### Crystals of space group I-4m2, computed density, mean nearest-neighbour distance and band gap

Calculations with rVV10 in VASP gave density, mean nearest-neighbour distance and band gap for 7 crystals of space group I-4m2. The results are listed below. The mean atomic mass comes from the formula, not from the calculations.

| crystal | mean atomic mass (u) | density (g/cm³) | mean nearest-neighbour distance (Å) | band gap (eV) |
|---|---|---|---|---|
| Ge2Sn | 88.0 | 5.05 | 2.64 | 0.00 |
| SiGe2 | 57.8 | 4.12 | 2.46 | 0.28 |
| Ge2C | 52.4 | 5.37 | 2.15 | 0.00 |
| Zr2SiGeO8 | 34.3 | 4.84 | 1.78 | 4.42 |
| SiGeSn2O8 | 38.8 | 5.58 | 1.78 | 1.12 |
| Hf2SiGeO8 | 48.8 | 7.03 | 1.78 | 4.38 |
| Ti2SiGeO8 | 27.0 | 4.29 | 1.75 | 2.55 |

The series Ti2SiGeO8 2.55 eV, Zr2SiGeO8 4.42 eV, Hf2SiGeO8 4.38 eV replaces one element by the next one down its group. The band gap neither rises nor falls all the way. A larger band gap mostly goes with a lower mean atomic mass. Compare SiGe2 and Ge2C. For SiGe2, the band gap is 0.28 eV, for Ge2C it is 0.00 eV. So the band gap of SiGe2 is larger. But the mean atomic mass of SiGe2, 57.8 u, is higher than that of Ge2C, 52.4 u. Of the crystals in the table, 4 contain oxygen. Mean band gap of this group: 3.12 eV. Mean band gap of the others: 0.09 eV.